The table gives the volume per atom and elastic constant C13 calculated for 16 crystals of space group P4/mmm. The calculations were performed with MACE at the MACE-MPA-0 level.

| crystal | volume per atom (Å³) | C13 (GPa) |
|---|---|---|
| Sc6ZnInC2 | 18.3 | 48.7 |
| AlInAu6 | 18.1 | 105.8 |
| Ti5Al6Rh | 15.8 | 109.7 |
| BaZr2PbO6 | 15.2 | 88.3 |
| FeGe2 | 14.5 | 98.9 |
| Ti2CoMo | 14.5 | 119.3 |
| Al5CuWMo | 14.3 | 98.9 |
| Ni3PdSi8 | 14.2 | 131.0 |
| Ba2RuSnO6 | 14.2 | 95.1 |
| Mn3Zn4W | 14.0 | 111.7 |
| FeCo2Pt3 | 13.7 | 177.1 |
| TiVFe2 | 12.4 | 112.9 |
| ZrTaC2 | 12.1 | 160.4 |
| Fe4CoNi2Cu | 11.6 | 135.2 |
| Co2Ni9Pt | 11.4 | 176.7 |
| HfCrN2 | 10.4 | 112.3 |

Among the crystals considered, FeCo2Pt3 has the highest elastic constant C13, at 177.1 GPa, while the lowest elastic constant C13, 48.7 GPa, is obtained for Sc6ZnInC2. A larger volume per atom is generally accompanied by a lower elastic constant C13, although the trend is not strict. An exception is found for FeCo2Pt3 and HfCrN2. The volume per atom of FeCo2Pt3 is larger (13.7 Å³ against 10.4 Å³), yet its elastic constant C13 is higher (177.1 GPa against 112.3 GPa). Nearly the same volume per atom is calculated for Sc6ZnInC2 (18.3 Å³) and AlInAu6 (18.1 Å³), while the values of the elastic constant C13, 48.7 GPa and 105.8 GPa, are clearly different.